For 11 crystals of four elements we compute the Young's modulus and density with PBEsol, using VASP 6.6.1, and collect the results in the table below. We derive the mean atomic mass from the formula alone, not from the calculations.

| crystal | structure | mean atomic mass (u) | Young's modulus (GPa) | density (g/cm³) |
|---|---|---|---|---|
| CaMg2CdTe4 | Cm | 89 | 19.3 | 4.11 |
| BiSbTe2Se | C2 | 133 | 19.3 | 7.24 |
| Mg2BeCd2Te5 | R3m | 92 | 37.8 | 4.86 |
| CaY2Te3Se | Pm | 97 | 59.8 | 5.14 |
| AlGa2InSb4 | P-42m | 96 | 65.8 | 5.28 |
| SrCaAsCl | Pmmm | 60 | 66.1 | 3.59 |
| CuAuPd4Sn2 | Pmmm | 115 | 102.7 | 12.10 |
| Mg3Pb2As2O2 | I4/mmm | 74 | 106.3 | 6.76 |
| SiGe3N4O2 | P1 | 33 | 162.3 | 4.15 |
| GaCuW2O8 | P2 | 52 | 179.8 | 8.16 |
| ZrHfN2F2 | P-4m2 | 56 | 217.2 | 8.27 |

Averaged over the 4 crystals that contain tellurium, the Young's modulus is 34.0 GPa. For the rest of the table it is 128.6 GPa. The table shows a general tendency for the Young's modulus to drop as the mean atomic mass grows. Compare CuAuPd4Sn2 with CaMg2CdTe4. The mean atomic mass of CuAuPd4Sn2 is higher (115 u against 89 u), while its Young's modulus is higher (102.7 GPa against 19.3 GPa).

Such calculations do not establish that all of these crystals can be made, and some of them have so far appeared only on paper.